For each of 13 crystals that contain oxygen, the table gives formation energy and minimum direct gap. These are WC results obtained with SIESTA.

```
crystal    structure  formation energy (eV/atom)  minimum direct gap (eV)
RbO            P-62m                     -1.1913                    2.034
BiFeO3           R3c                     -1.4375                    0.943
CdSiO3           R32                     -1.9220                    2.105
W3MoO12         Pmmm                     -2.1194                    0.260
WO3          P-42_1m                     -2.2377                    0.899
W3MoO12         Pmm2                     -2.2381                    0.191
LuInO3          C2/m                     -2.5554                    2.271
Mg2SiO4       spinel                     -2.8550                    4.720
Sr2HfSnO6     P4/mmm                     -2.9414                    2.661
Sc2AlBiO6         R3                     -2.9493                    2.471
TaAlO4        I4_1md                     -3.0351                    2.442
Zr2HfTiO8      P-42m                     -3.6216                    3.360
YScO3           R-3c                     -3.6800                    3.719
```

In most cases, the higher the formation energy, the smaller the minimum direct gap. RbO and W3MoO12 (Pmm2) depart from this. The formation energy of RbO is higher (-1.1913 eV/atom against -2.2381 eV/atom), but its minimum direct gap is larger (2.034 eV against 0.191 eV). Minimum direct gap ranges from 0.191 eV for W3MoO12 (Pmm2) to 4.720 eV for Mg2SiO4.